The table below lists 8 lithium interstitials in crystals that contain tellurium with their defect formation energy and maximum shift of a host atom. All values were calculated with MACE-MPA-0 in MACE 0.3.16.

| crystal | crystal structure | defect | defect formation energy (eV) | max. shift of a host atom (Å) |
|---|---|---|---|---|
| Na2Te | antifluorite | Li interstitial, cell of 25 atoms | -0.1 | 2.92 |
| PbTe | rock salt | Li interstitial, cell of 33 atoms | -0.8 | 0.25 |
| AgSbTe2 | R-3m | Li interstitial, cell of 29 atoms | -0.8 | 0.25 |
| GeSn4Te5 | R-3m | Li interstitial, cell of 31 atoms | -0.7 | 0.25 |
| SnTe | rock salt | Li interstitial, cell of 33 atoms | -0.7 | 0.25 |
| RuTe2 | Pa-3 | Li interstitial, cell of 25 atoms | 1.3 | 0.24 |
| Cd5Te2SeS2 | R3m | Li interstitial, cell of 31 atoms | -0.7 | 0.20 |
| Mg4TeSe2S | Cm | Li interstitial, cell of 33 atoms | -0.2 | 0.18 |

For these crystals, the defect formation energy and the maximum shift of a host atom appear to be unrelated. All defects here are neutral. Their energies refer to atoms exchanged with the pure elements.